Data: defect formation energy, maximum shift of a host atom and outward shift of the neighbours of 11 point defects in crystals that contain nitrogen, each value calculated in VASP 6.6.1 with PBEsol.

| crystal | crystal structure | defect | defect formation energy (eV) | max. shift of a host atom (Å) | mean outward shift of neighbours (Å) |
|---|---|---|---|---|---|
| Y2Al3N5 | R-3m | Al vacancy (site 1 of 2), cell of 39 atoms | 8.095 | 0.150 | 0.136 |
| Al2GaInN4 | Cm | N-on-Ga antisite, cell of 32 atoms | 6.390 | 0.302 | 0.074 |
| ZrHf2W3N6 | P-6 | Hf vacancy (site 2 of 2), cell of 35 atoms | 4.725 | 0.125 | 0.108 |
| Si2GeN4 | Imma | N vacancy (next to 1 Ge and 3 Si), cell of 27 atoms | 4.355 | 0.124 | 0.017 |
| HfTi3CN | Amm2 | Ti vacancy (next to 1 C and 2 N), cell of 23 atoms | 4.210 | 0.153 | 0.070 |
| Hf3CN2 | P2_1/m | C vacancy, cell of 23 atoms | 2.079 | 0.066 | 0.056 |
| TiWN2 | P3m1 | W vacancy (site 1 of 2), cell of 31 atoms | 1.385 | 0.370 | −0.083 |
| ZnSnN2 | R3m | Sn-on-Zn antisite, cell of 28 atoms | 0.703 | 0.083 | 0.038 |
| Ta4NbN5 | P-6m2 | Nb-on-Ta antisite (site 2 of 2), cell of 40 atoms | −0.057 | 0.009 | 0.008 |
| ZrTiN2 | P4/mmm | Zr-on-Ti antisite, cell of 32 atoms | −0.253 | 0.053 | 0.052 |
| In3SbPN | P3m1 | N vacancy, cell of 23 atoms | −1.213 | 1.114 | −0.124 |

The highest defect formation energy belongs to the Al vacancy in Y2Al3N5 (8.095 eV), the lowest defect formation energy to the N vacancy in In3SbPN (−1.213 eV). Crystals with a larger outward shift of the neighbours mostly have a higher defect formation energy as well. An exception: the Zr-on-Ti antisite in ZrTiN2, with a larger outward shift of the neighbours than the W vacancy in TiWN2 (0.052 Å against −0.083 Å), has a defect formation energy of −0.253 eV, which is lower than the 1.385 eV of the W vacancy in TiWN2. Defect energies are for neutral defects, with atoms exchanged with the pure elements.